## Calculated band gap, mean nearest-neighbour distance and ionisation energy of films with (11-20) faces that contain selenium

The table brings together 8 films with (11-20) faces that contain selenium and their band gap, mean nearest-neighbour distance and ionisation energy, every figure the result of a calculation with PBEsol, run in the unnamed code.

| crystal | crystal structure | film | band gap (eV) | mean nearest-neighbour distance (Å) | ionisation energy (eV) |
|---|---|---|---|---|---|
| Zn5Te4Se(11-20) | R3m | 4.2 Å | 2.409 | 2.500 | 5.440 |
| MgZn4Se4S(11-20) | R3m | 6.0 Å | 2.158 | 2.371 | 5.770 |
| Cd5TeSeS3(11-20) | R3m | 8.5 Å | 1.404 | 2.524 | 5.660 |
| BeCdHgSe3(11-20) | P3m1 | 8.1 Å | 1.358 | 2.397 | 5.687 |
| LiGdSe2(11-20) | R-3m | 8.1 Å | 0.950 | 2.620 | 4.766 |
| ScInSe2(11-20) | R3m | 7.6 Å | 0.691 | 2.625 | 4.747 |
| GeSnTeSe(11-20) | R3m | 6.3 Å | 0.334 | 2.637 | 4.558 |
| InCuSe2(11-20) | R3m | 6.1 Å | 0.254 | 2.412 | 4.869 |

Where the ionisation energy is higher, the mean nearest-neighbour distance is usually smaller. The comparison of Cd5TeSeS3(11-20) with InCuSe2(11-20) goes against the trend. With 5.660 eV to 4.869 eV, Cd5TeSeS3(11-20) has the higher ionisation energy, but with 2.524 Å to 2.412 Å, its mean nearest-neighbour distance is the larger of the two. For ionisation energy, MgZn4Se4S(11-20) sits at the upper end of the table with 5.770 eV and GeSnTeSe(11-20) at the lower end with 4.558 eV.